Here are 13 films that contain aluminium, and for each one we've got the ionisation energy, mean nearest-neighbour distance and band gap, computed with r2SCAN using VASP.

| crystal | crystal structure | film | ionisation energy (eV) | mean nearest-neighbour distance (Å) | band gap (eV) |
|---|---|---|---|---|---|
| AlInO3(11-20) | R3m | 6.5 Å | 6.720 | 1.8719 | 2.194 |
| AlP(10-10) | wurtzite | 6.7 Å | 5.994 | 2.2939 | 2.183 |
| AlInAsP(11-20) | P3m1 | 8.2 Å | 5.710 | 2.4087 | 2.018 |
| Al2In3As3P2(11-20) | R3m | 8.3 Å | 5.514 | 2.4517 | 1.628 |
| AlIn2AsP2(010) | Cm | 6.2 Å | 5.501 | 2.4313 | 0.895 |
| Al2GaSb2As(100) | Imm2 | 8.6 Å | 5.187 | 2.5149 | 1.169 |
| AlGaPN(11-20) | P3m1 | 8.7 Å | 5.168 | 1.9953 | 1.051 |
| AlGa2Sb3(100) | Imm2 | 4.3 Å | 5.142 | 2.6083 | 1.359 |
| Al2GaN3(11-20) | P-3m1 | 8.7 Å | 4.827 | 1.9469 | 0.870 |
| Al2BAs3(010) | Imm2 | 11.4 Å | 4.827 | 2.2292 | 0.847 |
| AlGa4Sb5(100) | Imm2 | 8.8 Å | 4.814 | 2.6459 | 0.887 |
| MgAl2C2(10-11) | P-3m1 | 10.5 Å | 3.656 | 2.0719 | 1.888 |
| NaAlSi(100) | P4/nmm | 12.3 Å | 3.451 | 2.7001 | 0.166 |

The largest band gap in the table belongs to AlInO3(11-20), at 2.194 eV, and the smallest to NaAlSi(100), at 0.166 eV. There's a general trend here: the larger the band gap, the higher the ionisation energy, more or less. It doesn't hold for MgAl2C2(10-11) compared with AlIn2AsP2(010). Its band gap is larger (1.888 eV against 0.895 eV), yet its ionisation energy, at 3.656 eV, is lower than that of AlIn2AsP2(010), at 5.501 eV.